**Mean nearest-neighbour distance and density of crystals that contain cobalt**

Calculations with PET-OMat-S in UPET were carried out for 14 crystals that contain cobalt, and the resulting mean nearest-neighbour distance and density are collected in the table. No calculation is needed for the mean atomic mass, which is fixed by the formula of each crystal.

| crystal | structure | mean nearest-neighbour distance (Å) | mean atomic mass (u) | density (g/cm³) |
|---|---|---|---|---|
| Hf3CoPd2Ge3 | Amm2 | 2.557 | 113.9 | 11.465 |
| LaCo2As2 | I4/mmm | 2.520 | 81.3 | 7.742 |
| Co3Se4 | C2/m | 2.383 | 70.4 | 7.242 |
| Co3Rh | Cmmm | 2.556 | 69.9 | 9.750 |
| TiCo6Mo | P-6m2 | 2.488 | 62.2 | 9.015 |
| AlCo2Rh | Pmmm | 2.501 | 61.9 | 8.321 |
| CoNi | CsCl type | 2.423 | 58.8 | 8.923 |
| Co2PBr | P-6m2 | 2.350 | 57.2 | 6.588 |
| CoAgSi2 | Pmn2_1 | 2.353 | 55.7 | 6.095 |
| ScCo2 | cubic Laves | 2.575 | 54.3 | 6.621 |
| Co2CuS4 | spinel | 2.253 | 44.2 | 4.845 |
| CoNi2S4 | spinel | 2.176 | 43.5 | 4.915 |
| Al3CoNi2 | Cmmm | 2.483 | 42.9 | 5.981 |
| Co3NiSi8 | I4/mmm | 2.317 | 38.3 | 4.960 |

Where a crystal has a higher density than another, its mean atomic mass is in most cases higher as well. Exceptions exist, such as TiCo6Mo compared with LaCo2As2. The density of TiCo6Mo (9.015 g/cm³) is higher than that of LaCo2As2 (7.742 g/cm³), but its mean atomic mass (62.2 u) is lower than 81.3 u. LaCo2As2 is the less dense of the two even though its atoms are heavier. This is explained by the room they take up: the volume per atom is 17.44 Å³ for LaCo2As2 against 11.45 Å³ for TiCo6Mo. Since density is mean atomic mass divided by volume per atom, the larger volume more than offsets the heavier atoms. Of all entries, Hf3CoPd2Ge3 has the highest density, at 11.465 g/cm³, while Co2CuS4 has the lowest density, at 4.845 g/cm³.